**Calculated shear modulus and maximum zone-centre phonon frequency without LO shift of crystals that contain strontium**

For 12 crystals that contain strontium, the shear modulus and maximum zone-centre phonon frequency without LO shift below were calculated with PET-OMAD-S in UPET.

| crystal | structure | shear modulus (GPa) | max. phonon at Γ, no LO shift (cm⁻¹) |
|---|---|---|---|
| Sr2AlCdHg4 | R-3m | 7 | 136.44 |
| SrTl | CsCl type | 11 | 90.28 |
| Sr2CaBi2 | P-3m1 | 13 | 133.75 |
| BaSrGa10 | P6/mmm | 15 | 207.31 |
| Sr6GaAs5 | P6_3/mcm | 19 | 275.91 |
| Sr2Nb2O7 | C2/m | 24 | 841.93 |
| SrAl2 | cubic Laves | 36 | 285.58 |
| Sr6TeCN2 | P4/mmm | 36 | 482.40 |
| SrRh2P2 | I4/mmm | 37 | 363.79 |
| SrCuAgGe2 | I-4m2 | 38 | 219.45 |
| SrGaSiH | P3m1 | 39 | 1077.22 |
| SrZrB4C4 | P4/m | 127 | 1342.50 |

As a tendency, the maximum zone-centre phonon frequency without LO shift is higher where the shear modulus is higher. SrCuAgGe2 and Sr2Nb2O7 go against it. Although the shear modulus of SrCuAgGe2 (38 GPa) is higher than that of Sr2Nb2O7 (24 GPa), its maximum zone-centre phonon frequency without LO shift (219.45 cm⁻¹) is lower than the 841.93 cm⁻¹ of Sr2Nb2O7. Of these, SrZrB4C4 has the highest maximum zone-centre phonon frequency without LO shift (1342.50 cm⁻¹) and SrTl the lowest maximum zone-centre phonon frequency without LO shift (90.28 cm⁻¹).